Calculated longitudinal speed of sound, linear thermal expansion coefficient at 300 K and minimum optical phonon frequency of crystals of space group I-42m

Calculations with PBEsol in VASP provide the longitudinal speed of sound, linear thermal expansion coefficient at 300 K and minimum optical phonon frequency of the 12 crystals of space group I-42m gathered in the table below.

```
crystal     longitudinal speed of sound (km/s)  linear thermal expansion at 300 K (×10⁻⁶/K)  min. optical phonon at Γ (cm⁻¹)
Cs2HgSnTe4                               2.084                                         27.9                               27
Rb2HgSnTe4                               2.190                                         28.6                               27
Cs3TaO8                                  2.956                                         35.1                               34
Cu2HgSiTe4                               3.624                                          7.9                               35
In4SbAs3                                 3.883                                          4.8                               44
Cu2HgSiSe4                               4.027                                          7.4                               34
Cu2ZnSnSe4                               4.163                                          7.4                               55
Ga4SbAs3                                 4.652                                          5.9                               66
Cu2HgSiS4                                4.837                                          7.6                               44
GaAl3As4                                 5.534                                          4.0                               86
AlGa2InP4                                5.965                                          4.0                               86
GaAl3N4                                  9.373                                          3.1                              256
```

Comparing the linear thermal expansion coefficient at 300 K with the minimum optical phonon frequency, one finds that a larger linear thermal expansion coefficient at 300 K goes with a lower minimum optical phonon frequency in most of the table. A departure from this tendency is seen for Cs3TaO8 and Cs2HgSnTe4. Of the two, Cs3TaO8 has the larger linear thermal expansion coefficient at 300 K, 35.1 ×10⁻⁶/K compared with 27.9 ×10⁻⁶/K, whereas its minimum optical phonon frequency, 34 cm⁻¹, is higher than the 27 cm⁻¹ of Cs2HgSnTe4. The linear thermal expansion coefficient at 300 K shows no consistent trend along the series Cu2HgSiS4 7.6 ×10⁻⁶/K, Cu2HgSiSe4 7.4 ×10⁻⁶/K, Cu2HgSiTe4 7.9 ×10⁻⁶/K, in which one element descends its group of the periodic table. The calculations leave open whether all of the crystals considered can be made, and a number of them exist only on paper.